# Band gap, ionisation energy and electron affinity computed for films with (001) faces that contain oxygen

Below are calculated values of the band gap, ionisation energy and electron affinity for 18 films with (001) faces that contain oxygen, obtained with r2SCAN in VASP. All structures were relaxed with PBE before these calculations.

| crystal | crystal structure | film | band gap (eV) | ionisation energy (eV) | electron affinity (eV) |
|---|---|---|---|---|---|
| MgO(001) | rock salt | 12.7 Å | 4.237 | 5.5 | 1.25 |
| Li2HIO(001) | Pnma | 6.6 Å | 4.562 | 6.3 | 1.72 |
| HfO2(001) | I4_1/amd | 13.2 Å | 3.993 | 6.1 | 2.15 |
| ScAlO3(001) | Pnma | 9.9 Å | 4.038 | 6.6 | 2.60 |
| Ba2PbO4(001) | I4/mmm | 20.1 Å | 1.460 | 4.2 | 2.70 |
| TaAlO4(001) | C2/m | 18.6 Å | 4.274 | 7.2 | 2.90 |
| LaNbO4(001) | I4_1/a | 11.7 Å | 4.286 | 7.2 | 2.91 |
| HfGeO4(001) | I4_1/a | 10.6 Å | 4.082 | 7.9 | 3.85 |
| MgTi2O5(001) | Cmcm | 15.2 Å | 2.555 | 6.4 | 3.86 |
| ScGaO3(001) | C2/m | 11.7 Å | 2.950 | 6.9 | 3.92 |
| Si5S2O8(001) | – | 9 Å, S at the surface | 3.329 | 7.4 | 4.06 |
| ScNbO4(001) | I4_1/a | 10.6 Å | 3.650 | 7.9 | 4.28 |
| SiO2(001) | P4_32_12 | 8.8 Å | 4.147 | 8.4 | 4.30 |
| MgGeO3(001) | C2/c | 10.3 Å | 2.597 | 7.0 | 4.37 |
| ZnWO4(001) | P2/c | 10.0 Å | 3.508 | 8.1 | 4.59 |
| TaNO(001) | P2_1/c | 10.3 Å | 2.172 | 7.2 | 5.03 |
| MgTiO3(001) | C2/m | 17.8 Å | 2.527 | 8.4 | 5.89 |
| GeSnO4(001) | P2/c | 10.1 Å | 1.157 | 7.7 | 6.58 |

The ionisation energy tends to follow the electron affinity, being higher for most crystals whose electron affinity is larger. MgGeO3(001) and HfGeO4(001) run against this tendency. Although the electron affinity of MgGeO3(001) is larger, 4.37 eV as against 3.85 eV, its ionisation energy (7.0 eV) is lower than that of HfGeO4(001) (7.9 eV).